Crystals that contain palladium: formation energy, maximum atomic spin moment and degree of spin polarisation near the Fermi level

We start from a table of 6 crystals that contain palladium. The columns give the formation energy, maximum atomic spin moment and degree of spin polarisation near the Fermi level, which were obtained from revTPSS calculations run in VASP 6.6.1. The mean atomic mass listed here follows from the formula and does not depend on the calculations.

| crystal | structure | formation energy (eV/atom) | max. spin moment of an atom (μB) | mean atomic mass (u) | degree of spin polarisation (%) |
|---|---|---|---|---|---|
| NiPd | WC type | 0.115 | 0.8 | 82.6 | 82.65 |
| FePd | CsCl type | 0.072 | 3.1 | 81.1 | 82.32 |
| CoPd | WC type | 0.103 | 1.9 | 82.7 | 71.66 |
| FePd | WC type | 0.035 | 2.9 | 81.1 | 70.07 |
| Fe3Co2Pd | P4/mmm | -0.048 | 2.9 | 65.3 | 56.13 |
| MnFeNiPd | P4mm | -0.056 | 3.6 | 69.0 | 52.97 |

Reading down the formation energy column, NiPd has the highest value at 0.115 eV/atom, and MnFeNiPd has the lowest at -0.056 eV/atom. There is a clear tendency here: where the formation energy is higher, the degree of spin polarisation near the Fermi level is usually higher too. An exception appears with CoPd and FePd (CsCl type). Although CoPd has the higher formation energy (0.103 eV/atom against 0.072 eV/atom), its degree of spin polarisation near the Fermi level of 71.66 % is lower than the 82.32 % of FePd (CsCl type).